This table gives the surface energy and minimum direct gap of 11 films that contain lead. The figures were calculated, using r2SCAN within VASP.

| crystal | crystal structure | film | surface energy (J/m²) | minimum direct gap (eV) |
|---|---|---|---|---|
| PbO2(001) | rutile | 5.1 Å | 1.4 | 0.748 |
| Pb5SeS4(100) | C2/m | 6.2 Å | 0.5 | 0.996 |
| MgSnPbSe3(11-20) | P3m1 | 6.2 Å | 0.5 | 0.753 |
| MgPb3S4(10-10) | R-3m | 5.8 Å | 0.5 | 0.874 |
| RbPb2AsBr2(11-20) | P-6m2 | 6.4 Å | 0.3 | 0.881 |
| CuPbAsO4(010) | P-1 | 11.4 Å | 0.3 | 2.310 |
| CdPb4Te5(110) | I4/m | 21.2 Å | 0.3 | 1.024 |
| CdPb2S3(100) | Immm | 4.0 Å | 0.3 | 2.437 |
| PbTe(001) | rock salt | 9.7 Å | 0.3 | 1.116 |
| Pb2SeS(100) | Pmn2_1 | 4.3 Å | 0.2 | 2.020 |
| SnPbTe2(110) | P4/mmm | 6.4 Å | 0.1 | 1.028 |

As a general trend, a crystal with a larger minimum direct gap tends to have a lower surface energy. Compare CdPb2S3(100) with SnPbTe2(110). The minimum direct gap is 2.437 eV for CdPb2S3(100) and 1.028 eV for SnPbTe2(110), so CdPb2S3(100) has the larger minimum direct gap, but its surface energy is higher: 0.3 J/m² against 0.1 J/m². The minimum direct gap ranges from 0.748 eV for PbO2(001) up to 2.437 eV for CdPb2S3(100).